**Results for films with (001) faces: ionisation energy and minimum direct gap**

Calculations with PBE, carried out in VASP 6.6.1, provided the ionisation energy and minimum direct gap of the 10 films with (001) faces given in the table. Structural relaxation was carried out with PBEsol before the calculations reported here.

```
crystal         crystal structure                    film  ionisation energy (eV)  minimum direct gap (eV)
ZrO2(001)                       –   8 Å, O at the surface                   7.102                      4.0
ScNbO4(001)                  P2/c                  10.1 Å                   6.741                      3.1
SnSO(001)                   P2_13                  11.5 Å                   6.200                      1.1
HfO2(001)                  rutile                   9.6 Å                   6.049                      4.0
CsI(001)                rock salt                   7.6 Å                   5.432                      4.0
TiO2(001)                P4_2/mnm                   4.4 Å                   5.353                      1.4
Ge(001)                  P4_32_12         8.8 Å, H-capped                   5.110                      1.5
Si(001)                   diamond        16.3 Å, H-capped                   4.873                      0.9
SiGe(001)                    C2/m        20.1 Å, H-capped                   4.589                      1.0
Hf3Ta2O10(001)                  –  8 Å, Ta at the surface                   3.322                      0.6
```

In general, a higher ionisation energy is accompanied by a larger minimum direct gap. Counter to this tendency, the minimum direct gap of ScNbO4(001) (3.1 eV) is smaller than that of HfO2(001) (4.0 eV), even though the ionisation energy of ScNbO4(001) is higher (6.741 eV vs 6.049 eV). An additional case in which the trend is not obeyed is given by SnSO(001) and CsI(001). Of the two, the higher ionisation energy is found for SnSO(001), at 6.200 eV versus 5.432 eV, while the minimum direct gap of SnSO(001) is smaller, at 1.1 eV versus 4.0 eV. A similar ionisation energy does not imply a similar minimum direct gap, as the comparison of CsI(001) (5.432 eV, 4.0 eV) with TiO2(001) (5.353 eV, 1.4 eV) shows.